Crystals of two elements: mean nearest-neighbour distance and formation energy

For 8 crystals of two elements, mean nearest-neighbour distance and formation energy were calculated with PET-OMAD-S, using UPET. The results are tabulated below. The mean atomic mass column comes from the chemical formula, not from the calculations.

\begin{tabular}{lrrr}
\hline
crystal & mean atomic mass (u) & mean nearest-neighbour distance (Å) & formation energy (eV/atom) \\
\hline
Mg5Al3 (Amm2) & 25 & 2.9763 & 0.03 \\
Ti5Nb (Pmm2) & 55 & 2.6783 & 0.02 \\
In6As (R-3m) & 109 & 2.6742 & 0.15 \\
Cu5Sn (R32) & 73 & 2.5939 & 0.01 \\
InN (WC type) & 64 & 2.3615 & 0.49 \\
TiC (P6\_3mc) & 30 & 2.0358 & -0.32 \\
PbC (R-3m) & 110 & 1.8918 & 0.99 \\
AlH3 (Pnnm) & 8 & 1.7147 & -0.01 \\
\hline
\end{tabular}

The highest formation energy in the table belongs to PbC (0.99 eV/atom), the lowest to TiC (-0.32 eV/atom). Mean atomic mass and formation energy tend to rise together: where mean atomic mass is higher, formation energy is usually higher. Cu5Sn and Mg5Al3 go against this tendency. Cu5Sn has the higher mean atomic mass (73 u against 25 u), yet its formation energy is lower: 0.01 eV/atom against 0.03 eV/atom. In6As and PbC have nearly the same mean atomic mass (109 u, 110 u) but clearly different formation energy (0.15 eV/atom, 0.99 eV/atom).